This table records the density of states near the Fermi level, surface energy and band gap calculated for 14 films with (010) faces. GPAW 26.7.0 was used with r2SCAN throughout.

\begin{tabular}{lrrrrr}
\hline
crystal & crystal structure & film & DOS within 0.2 eV of the Fermi level (states/eV per atom) & surface energy (J/m²) & band gap (eV) \\
\hline
NiSi(010) & Pmmn & 9.8 Å & 0.3 & 1.77 & 0.00 \\
TaNbC2(010) & C2/m & 7.9 Å & 0.4 & 3.36 & 0.00 \\
TiMo(010) & Cmmm & 9.3 Å & 1.2 & 2.32 & 0.00 \\
Na6ZnGe2(010) & C2/m & 10.4 Å & 0.2 & 0.47 & 0.00 \\
Ti2SiGe(010) & C2/m & 9.1 Å & 0.8 & 1.63 & 0.00 \\
VWSi4(010) & Cmmm & 7.8 Å & 0.6 & 2.38 & 0.00 \\
TiGe2(010) & Fddd & 6.4 Å & 0.5 & 1.27 & 0.00 \\
HfTaNbC3(010) & Imm2 & 6.7 Å & 0.3 & 1.64 & 0.00 \\
W2MoSi4Ge2(010) & C2/m & 4.6 Å & 0.5 & 2.05 & 0.00 \\
TiSi(010) & Cmmm & 4.1 Å & 0.4 & 1.05 & 0.00 \\
Al3CoNiCu(010) & Amm2 & 4.1 Å & 0.5 & 1.69 & 0.00 \\
TiMo2S4(010) & C2/m & 6.3 Å & 0.8 & 1.04 & 0.00 \\
HfTiN2(010) & Pmmn & 8.7 Å & 0.4 & 1.62 & 0.00 \\
TiIrSi2(010) & Pmc2\_1 & 4.6 Å & 0.6 & 1.51 & 0.00 \\
\hline
\end{tabular}

The densities of states near the Fermi level did not follow the surface energies in any clear way. The highest surface energy in the table, 3.36 J/m², was found for TaNbC2(010). The lowest, 0.47 J/m², was found for Na6ZnGe2(010).